# Films that contain cobalt: work function and density of states near the Fermi level

Below are work function and density of states near the Fermi level of 10 films that contain cobalt, calculated with PBEsol using SIESTA. Geometries come from a prior relaxation with r2SCAN.

```
crystal          crystal structure    film  work function (eV)  DOS within 0.2 eV of the Fermi level (states/eV per atom)
Co2MoB4(001)                  Immm   6.2 Å                4.87                                                        0.7
CoNi2Si6(100)               I4/mmm   7.6 Å                4.85                                                        0.3
Co2NiSi6(11-20)              P-3m1   5.6 Å                4.75                                                        0.5
Ta5CoMo4(110)               P4/mmm   9.0 Å                4.40                                                        0.9
ZrHfCo4Si4(010)               C2/m   7.4 Å                4.37                                                        1.0
CoNiB2(001)                 P2_1/m   5.3 Å                4.36                                                        0.7
CoCuSn4(101)                P4/mmm   7.2 Å                4.23                                                        0.6
CoWP(001)                     Pnma   6.7 Å                4.07                                                        0.7
CoNiSi2(010)                Pmc2_1  11.5 Å                3.97                                                        0.5
TiAl2Co(11-20)                 R3m   8.5 Å                3.24                                                        0.8
```

The density of states near the Fermi level and the work function of these crystals vary independently, as far as the table shows. The largest work function in the table belongs to Co2MoB4(001), at 4.87 eV, and the smallest to TiAl2Co(11-20), at 3.24 eV.